Table of band gap and ionisation energy for films with (10-10) faces

The table below lists the band gap and ionisation energy of 11 films with (10-10) faces, all calculated with HSE06@PBE in GPAW. These runs start from structures that PBEsol had already relaxed.

```
crystal           crystal structure                    film  band gap (eV)  ionisation energy (eV)
Li6SbAs(10-10)                 R-3m                   6.5 Å            1.1                   3.680
AlSb(10-10)                wurtzite                   7.5 Å            1.6                   5.205
Al6SbAs5(10-10)                P31m                  18.3 Å            1.9                   5.499
Cd3Se2S(10-10)                    –  11 Å, S at the surface            2.1                   6.418
CdS(10-10)                 wurtzite                  10.7 Å            2.4                   6.564
AlN(10-10)                 wurtzite                  10.8 Å            3.9                   6.574
MgZnO2(10-10)                  R-3m                   3.5 Å            3.1                   6.771
CsRbCl2(10-10)                P-3m1                  16.0 Å            5.8                   7.289
Al2GaInO6(10-10)              P-3m1                   8.2 Å            3.3                   7.325
MgZn5O6(10-10)                 P31m                  14.6 Å            3.2                   7.733
Li2HfF6(10-10)                P-31m                  17.2 Å            9.7                  10.606
```

The ionisation energy runs from 3.680 eV for Li6SbAs(10-10) up to 10.606 eV for Li2HfF6(10-10). As a rule, though with exceptions, the band gap is larger where the ionisation energy is higher. Compare MgZn5O6(10-10) and AlN(10-10): MgZn5O6(10-10) has an ionisation energy of 7.733 eV and AlN(10-10) one of 6.574 eV, so MgZn5O6(10-10) has the higher ionisation energy. Its band gap is smaller, though: 3.2 eV for MgZn5O6(10-10), 3.9 eV for AlN(10-10). 3 of the crystals contain antimony. Their ionisation energy averages 4.795 eV, while the others come to 7.410 eV.